## Density, formation energy and mean nearest-neighbour distance of crystals that contain tellurium

For this exercise we computed the density, formation energy and mean nearest-neighbour distance of 10 crystals that contain tellurium with MACE-MPA-0+D3(BJ), using MACE 0.3.16, and collected the results in the following table.

| crystal | density (g/cm³) | formation energy (eV/atom) | mean nearest-neighbour distance (Å) |
|---|---|---|---|
| SiGeBi2Te6 (P31m) | 6.651 | -0.168 | 2.6389 |
| Bi2Sb2Te5S (Pm) | 6.980 | -0.215 | 2.9440 |
| In3Sb3Te8Se (Cm) | 6.629 | -0.230 | 2.9292 |
| InBi4SbTe9 (Cm) | 7.474 | -0.234 | 3.0450 |
| AlGaIn2Te4 (P3m1) | 5.327 | -0.286 | 2.6948 |
| Ga2Tl2TeSe3 (P3m1) | 6.809 | -0.306 | 2.6317 |
| GaIn7Te4Se4 (Pm) | 5.515 | -0.375 | 2.6948 |
| Ga2TeSe (P-6m2) | 5.312 | -0.450 | 2.4996 |
| ScBiTeSe2 (R3m) | 6.611 | -0.900 | 2.8216 |
| Mg6TeSeO12 (R-3) | 4.203 | -2.281 | 1.9175 |

As for the mean nearest-neighbour distance, the two ends of the range are marked by InBi4SbTe9 with 3.0450 Å and by Mg6TeSeO12 with 1.9175 Å. On the whole, the mean nearest-neighbour distance rises along with the density: where the density is higher, the mean nearest-neighbour distance is usually larger too. Contrary to this tendency, Ga2Tl2TeSe3 has a higher density than ScBiTeSe2 (6.809 g/cm³ against 6.611 g/cm³), while its mean nearest-neighbour distance is smaller (2.6317 Å against 2.8216 Å).